This table holds the maximum zone-centre phonon frequency without LO shift, band gap, mean nearest-neighbour distance and minimum optical phonon frequency for 7 crystals that contain potassium. None of it is measured: the numbers were computed with PBEsol, using VASP.

<table>
<tr><th>crystal</th><th>max. phonon at Γ, no LO shift (cm⁻¹)</th><th>band gap (eV)</th><th>mean nearest-neighbour distance (Å)</th><th>min. optical phonon at Γ (cm⁻¹)</th></tr>
<tr><td>KBi2 (cubic Laves)</td><td>102.8</td><td>0.00</td><td>3.5336</td><td>38.5</td></tr>
<tr><td>KLaZr2O6 (Fm-3m)</td><td>857.5</td><td>2.64</td><td>2.2317</td><td>-253.8</td></tr>
<tr><td>K2ZnC2O6 (R-3m)</td><td>1401.4</td><td>2.88</td><td>1.6301</td><td>63.4</td></tr>
<tr><td>KAsF6 (R-3)</td><td>664.5</td><td>5.10</td><td>1.9019</td><td>48.2</td></tr>
<tr><td>K3TeF (Pm-3m)</td><td>213.9</td><td>2.47</td><td>2.8273</td><td>78.7</td></tr>
<tr><td>KMnCuS2 (I-4m2)</td><td>283.2</td><td>0.16</td><td>2.5738</td><td>86.6</td></tr>
<tr><td>KZnF3 (cubic perovskite)</td><td>422.1</td><td>3.62</td><td>2.1972</td><td>120.2</td></tr>
</table>

Where the maximum zone-centre phonon frequency without LO shift is higher, the mean nearest-neighbour distance is usually smaller. For KLaZr2O6 and KAsF6 the rule breaks down. The maximum zone-centre phonon frequency without LO shift is 857.5 cm⁻¹ for KLaZr2O6 and 664.5 cm⁻¹ for KAsF6, while the mean nearest-neighbour distance is 2.2317 Å for KLaZr2O6 and 1.9019 Å for KAsF6, so the mean nearest-neighbour distance of KLaZr2O6 is larger. No crystal in the table has a mean nearest-neighbour distance above that of KBi2 (3.5336 Å) or below that of K2ZnC2O6 (1.6301 Å).

A negative number in this phonon table stands for an imaginary frequency. When one appears, the structure is not stable in this form.